Crystals of four elements: density and mean nearest-neighbour distance

Calculations with CHGNet 0.3.0+D3(BJ) in the chgnet package gave the density and mean nearest-neighbour distance shown here. The table contains 11 crystals of four elements. The mean atomic mass is not a result of the calculations. It follows from the formula.

| crystal | density (g/cm³) | mean nearest-neighbour distance (Å) | mean atomic mass (u) |
|---|---|---|---|
| CdCu2SnSe4 (I-42m) | 5.75 | 2.4600 | 84 |
| Cs2AgBiCl6 (Fm-3m) | 4.23 | 2.9040 | 80 |
| Cs2ScAgCl6 (Fm-3m) | 3.68 | 2.7612 | 63 |
| ScCuW2O8 (P2) | 7.18 | 1.9187 | 50 |
| Cs2InAuBr6 (Fm-3m) | 5.25 | 2.9666 | 106 |
| Rb2AgSbCl6 (Fm-3m) | 3.48 | 2.8488 | 61 |
| Ba2LaRuO6 (R-3) | 6.41 | 2.1792 | 61 |
| Rb2AgBiCl6 (Fm-3m) | 3.82 | 2.8711 | 70 |
| Cs2ScAgCl6 (P4/mmm) | 3.61 | 2.7321 | 63 |
| LaAl2BiO6 (R32) | 7.60 | 2.0156 | 50 |
| ScAlGaN3 (I4mm) | 5.22 | 2.0168 | 31 |

Among these crystals, the mean nearest-neighbour distance is largest for Cs2InAuBr6 (2.9666 Å). It is smallest for ScCuW2O8 (1.9187 Å). The mean atomic mass and the mean nearest-neighbour distance tend to rise together. Where the mean atomic mass is higher, the mean nearest-neighbour distance is mostly larger too. CdCu2SnSe4 and Rb2AgSbCl6 go against this tendency. CdCu2SnSe4 has the higher mean atomic mass of the two (84 u against 61 u). Yet its mean nearest-neighbour distance is smaller (2.4600 Å against 2.8488 Å).